## Computed change in volume per atom and distance to the site's neighbours for point defects in crystals that contain silicon

The data set covers 15 point defects in crystals that contain silicon. For each of them it gives the change in volume per atom and distance to the site's neighbours, calculated with PET-OMat-S using UPET 0.3.1.

```
crystal     crystal structure                      defect  change in volume (%)  mean distance to neighbours (Å)
HfSi2SnO8               I-4m2  Bi-doped, cell of 48 atoms                   2.5                             2.36
PdPt2IrSi4                 Pm                    6.25% Al                   0.3                             2.63
Si6Ge5Sn                 P3m1   B-doped, cell of 36 atoms                  -2.3                             2.15
Y2AlSi2                  Immm  Ga-doped, cell of 35 atoms                   0.5                             2.57
Si7Ge5                     Cm                    7.14% Ga                   0.8                             2.43
TiTaSi2C4                P3m1                    12.5% Al                   1.1                             2.03
WSi2                   I4/mmm  Sb-doped, cell of 27 atoms                   2.7                             2.72
Co3RuSi4                   R3                    12.5% Bi                   8.3                             2.76
W3MoSi8                  Cmmm                    12.5% Ge                   1.5                             2.67
PdPtSi2                Pmn2_1                    12.5% Co                  -1.4                             2.60
Si3Se2O4                   C2  Sb-doped, cell of 27 atoms                   2.0                             1.99
Mo3Si                   Pm-3n  Ga-doped, cell of 32 atoms                   0.4                             2.76
Ti4Si3Ge                 Fmmm  Sb-doped, cell of 32 atoms                   2.3                             2.89
Mo5Si3                 I4/mcm                        5% V                  -0.6                             2.51
TiSiC2                    R3m  Bi-doped, cell of 28 atoms                   2.4                             2.25
```

At the top end of the distance to the site's neighbours range stands Sb-doped Ti4Si3Ge with 2.89 Å. The bottom end is Sb-doped Si3Se2O4 with 1.99 Å. Sorting the entries by distance to the site's neighbours does not put them in any recognisable order of change in volume per atom.